## On the density, electronic permittivity and minimum direct gap of crystals that contain titanium

In the table that follows, 20 crystals that contain titanium are listed together with their density, electronic permittivity and minimum direct gap. These values were not measured but calculated, with PBE in VASP. As a rule, PBE yields slightly too large volumes and hence slightly too low densities.

| crystal | density (g/cm³) | electronic relative permittivity | minimum direct gap (eV) |
|---|---|---|---|
| TiSiO4 (F-43m) | 1.8 | 2.6 | 4.21 |
| Ti2GeO6 (C222) | 2.5 | 3.2 | 3.67 |
| Ti3CO8 (P3m1) | 1.9 | 3.3 | 2.67 |
| TiO2 (P3_221) | 2.2 | 3.7 | 3.40 |
| NaZrTiBiO6 (Cm) | 4.7 | 4.2 | 3.19 |
| CaTiO3 (R-3) | 3.6 | 4.7 | 3.65 |
| HfTiSi2O8 (I-4m2) | 5.4 | 4.9 | 2.62 |
| Sr2HfTiO6 (Pmm2) | 6.2 | 4.9 | 2.91 |
| SrCaTiSnO6 (I-4) | 5.1 | 5.0 | 2.85 |
| ZrTiO4 (I-4m2) | 4.3 | 5.6 | 2.48 |
| ZrTiGe2O6 (I4mm) | 4.5 | 5.6 | 2.82 |
| Zr2HfTiO8 (Cmmm) | 6.0 | 5.6 | 2.51 |
| BaTi2PbO6 (Pmm2) | 6.3 | 5.7 | 2.64 |
| TiSiO4 (P-42_1m) | 4.2 | 5.9 | 1.58 |
| BaSrTi2O6 (I4mm) | 5.4 | 5.9 | 1.81 |
| Y2Ti2O7 (Fd-3m) | 4.9 | 6.0 | 2.80 |
| PbTiO3 (P4mm) | 7.2 | 6.1 | 2.88 |
| KLaTi2O6 (P4/mmm) | 5.0 | 6.4 | 2.03 |
| Ti4SN4O (Cm) | 2.9 | 6.9 | 2.01 |
| PbTiO3 (cubic perovskite) | 8.1 | 8.5 | 1.65 |

The values of the electronic permittivity spanned the range between TiSiO4 (F-43m), with 2.6, and PbTiO3 (cubic perovskite), with 8.5. Crystals with a larger minimum direct gap tended to have a lower electronic permittivity. This did not hold for PbTiO3 (P4mm) and HfTiSi2O8. The minimum direct gap of PbTiO3 (P4mm) was larger (2.88 eV against 2.62 eV), while its electronic permittivity was higher (6.1 against 4.9). The comparison of Y2Ti2O7 with ZrTiO4 gave one more exception. In spite of the larger minimum direct gap of Y2Ti2O7, 2.80 eV compared with 2.48 eV, its electronic permittivity of 6.0 was higher than the 5.6 of ZrTiO4. For the 3 crystals that contain lead, the mean electronic permittivity was 6.8. For the rest of the table it was 5.0. A similar minimum direct gap did not mean a similar electronic permittivity. The crystals Ti3CO8 and BaTi2PbO6 had a minimum direct gap of 2.67 eV and 2.64 eV, but an electronic permittivity of 3.3 and 5.7.